The band gap and minimum optical phonon frequency of crystals of space group I-4m2

The table below holds 8 crystals of space group I-4m2. Its columns give the band gap and minimum optical phonon frequency. The values come from calculations with rev-vdW-DF2 in CP2K.

```
crystal	band gap (eV)	min. optical phonon at Γ (cm⁻¹)
ZrHfO4	4.0	119.7
Al3AsP2	1.5	105.7
SiGe2	0.5	78.2
In2BP3	0.3	49.6
ZrHfS4	0.2	44.4
AlIn2Sb3	0.0	40.8
Si3Ge5Pb2	0.0	29.1
CdHg4S5	0.0	22.8
```

A higher minimum optical phonon frequency usually means a larger band gap in this table. The link is a tendency, not an exact one.